**Calculated volume per atom, formation energy and effective hole mass for crystals of space group Amm2**

Using VASP 6.6.1 at the PBEsol level, we calculated the volume per atom, formation energy and effective hole mass of 10 crystals of space group Amm2. The values are listed below.

```
crystal      volume per atom (Å³)  formation energy (eV/atom)  hole mass (mₑ)
In2IBr                       32.6                      −0.647           0.218
Zn3CdTe2SeS                  25.7                      −0.502           0.190
Al3InAs4                     24.1                      −0.361           0.178
Ag5S4NCl2                    19.0                       0.019           0.790
PbZrO3                       14.5                      −2.568           0.575
ZrSnPb2O6                    14.1                      −2.037           0.638
ZrGePb2O6                    13.5                      −2.034           0.523
ZnCdGe4O10                   11.3                      −1.563           1.372
Li4CrMoO8                    11.2                      −2.114           2.514
ZrHf2SiO8                    10.6                      −3.221           2.598
```

If the crystals are compared in pairs, the one with the larger volume per atom usually also has the higher formation energy. In2IBr and Ag5S4NCl2 go against this tendency. The volume per atom is larger for In2IBr (32.6 Å³) than for Ag5S4NCl2 (19.0 Å³), whereas the formation energy of In2IBr, −0.647 eV/atom, is lower than that of Ag5S4NCl2, 0.019 eV/atom. Ag5S4NCl2 has the highest formation energy in the table, at 0.019 eV/atom, whereas the lowest formation energy belongs to ZrHf2SiO8, at −3.221 eV/atom.

Bear in mind that these calculations say nothing about whether every crystal here can be synthesised. Some are known only as computed structures.